The following values of maximum zone-centre phonon frequency without LO shift and elastic constant C11 were calculated for 7 crystals that contain nickel with MACE-MPA-0, using MACE 0.3.16.

```json
[
  {"crystal": "Ni2O3", "structure": "R-3c", "max. phonon at Γ, no LO shift (cm⁻¹)": 482, "C11 (GPa)": 323},
  {"crystal": "Co3Ni4Si4", "structure": "P3m1", "max. phonon at Γ, no LO shift (cm⁻¹)": 401, "C11 (GPa)": 326},
  {"crystal": "Co2Ni3Si10", "structure": "R-3m", "max. phonon at Γ, no LO shift (cm⁻¹)": 355, "C11 (GPa)": 272},
  {"crystal": "Fe5NiRh4", "structure": "P4/m", "max. phonon at Γ, no LO shift (cm⁻¹)": 234, "C11 (GPa)": 275},
  {"crystal": "NiIrSi", "structure": "half-Heusler", "max. phonon at Γ, no LO shift (cm⁻¹)": 230, "C11 (GPa)": 160},
  {"crystal": "InNi2Au", "structure": "F-43m", "max. phonon at Γ, no LO shift (cm⁻¹)": 165, "C11 (GPa)": 117},
  {"crystal": "In3Ni", "structure": "P4/mmm", "max. phonon at Γ, no LO shift (cm⁻¹)": 134, "C11 (GPa)": 75}
]
```

The maximum zone-centre phonon frequency without LO shift and the elastic constant C11 generally rise together across the table. The tendency does not hold for Ni2O3 and Co3Ni4Si4. The maximum zone-centre phonon frequency without LO shift of Ni2O3 is higher, 482 cm⁻¹ against 401 cm⁻¹, but its elastic constant C11, 323 GPa, is lower than that of Co3Ni4Si4, 326 GPa.

Fe5NiRh4 and NiIrSi have nearly the same maximum zone-centre phonon frequency without LO shift (234 cm⁻¹ and 230 cm⁻¹), but their elastic constant C11 differs clearly: 275 GPa against 160 GPa. Co3Ni4Si4 shows the highest elastic constant C11, 326 GPa, while In3Ni shows the lowest elastic constant C11, 75 GPa.